Maximum atomic spin moment, volume per atom and band gap on the k-point mesh of crystals of four elements

The table lists the maximum atomic spin moment, volume per atom and band gap on the k-point mesh of 12 crystals of four elements, calculated with PBE+U in VASP 6.6.1. Zero stands for any gap under 0.1 eV. The mean atomic mass follows directly from the formula and was not calculated.

```
crystal	structure	mean atomic mass (u)	max. spin moment of an atom (μB)	volume per atom (Å³)	gap on the k-point mesh (eV)
Hf2V2Pb4O13	Imm2	71	0.0	14.11	1.8
Cs2RbFeF5	P4/mbm	56	3.8	23.84	3.7
Cs2MnI6O18	R-3	51	3.2	17.88	1.7
YMn2BiO7	Imma	47	3.2	11.90	0.4
Cs2CoP2O7	P-42_1m	42	2.7	17.87	3.2
YZn3CoO6	R3m	40	2.0	12.49	0.3
Mn3Ni4PbO12	Im-3	40	3.9	10.22	0.0
RbCoCuF5	Imma	38	2.8	15.58	0.6
KYMnO4	Pbcm	35	3.1	13.29	0.0
CaCr2As2O10	Fddd	30	2.5	12.24	0.0
NaV2FeO7	P2/c	27	4.3	13.00	2.2
CaLiVF6	P-31c	24	1.9	13.00	2.6
```

Similar volume per atom, different band gap on the k-point mesh: Cs2MnI6O18 has 17.88 Å³ and 1.7 eV, Cs2CoP2O7 has 17.87 Å³ and 3.2 eV. Volume per atom and band gap on the k-point mesh mostly rise together: a larger volume per atom usually means a larger band gap on the k-point mesh. Counterexample: RbCoCuF5 and CaLiVF6. Volume per atom: 15.58 Å³ and 13.00 Å³. Band gap on the k-point mesh: 0.6 eV and 2.6 eV. So RbCoCuF5 has the larger volume per atom and yet the smaller band gap on the k-point mesh.